The table below lists the substitution energy, distance to the site's neighbours and change in volume per atom of 9 arsenic-doped crystals, and every value in it was calculated with r2SCAN in the unnamed code.

```
crystal     crystal structure                      defect  substitution energy (eV)  mean distance to neighbours (Å)  change in volume (%)
ThLaPt4Si4               Cmmm  As-doped, cell of 30 atoms                     −0.43                           2.8708                  2.76
Si5Ge6Pb                 P3m1  As-doped, cell of 36 atoms                     −0.11                           2.6033                  0.31
InP                 rock salt  As-doped, cell of 54 atoms                     −0.08                           2.8084                  0.39
UOs2Si2                I4/mmm  As-doped, cell of 40 atoms                      0.64                           2.4516                  0.37
Au                        fcc  As-doped, cell of 27 atoms                      0.75                           2.9247                  0.46
SnS                      Pnma  As-doped, cell of 32 atoms                      1.69                           2.7170                 −0.76
NiSi2                fluorite  As-doped, cell of 24 atoms                      4.60                           2.5370                  5.17
NbN                 NiAs type  As-doped, cell of 36 atoms                      5.62                           2.3977                  3.70
SnO2                     Pbcn  As-doped, cell of 24 atoms                      7.12                           2.2856                  8.86
```

Of all the crystals listed, As-doped Au has the largest distance to the site's neighbours (2.9247 Å) and As-doped SnO2 the smallest (2.2856 Å). There is a clear inverse trend between the substitution energy and the distance to the site's neighbours. On the whole, the crystals with a higher substitution energy show a smaller distance to the site's neighbours. An exception can be found in As-doped Au and As-doped Si5Ge6Pb. With 0.75 eV, As-doped Au has a higher substitution energy than As-doped Si5Ge6Pb with −0.11 eV, yet its distance to the site's neighbours (2.9247 Å) is larger than the distance to the site's neighbours of As-doped Si5Ge6Pb (2.6033 Å). A second exception comes from As-doped SnS and As-doped UOs2Si2. Of the two, As-doped SnS has the higher substitution energy, 1.69 eV against 0.64 eV, yet its distance to the site's neighbours of 2.7170 Å is larger than the 2.4516 Å of As-doped UOs2Si2.

The defect energies shown are for neutral defects, with atoms exchanged with the pure elements.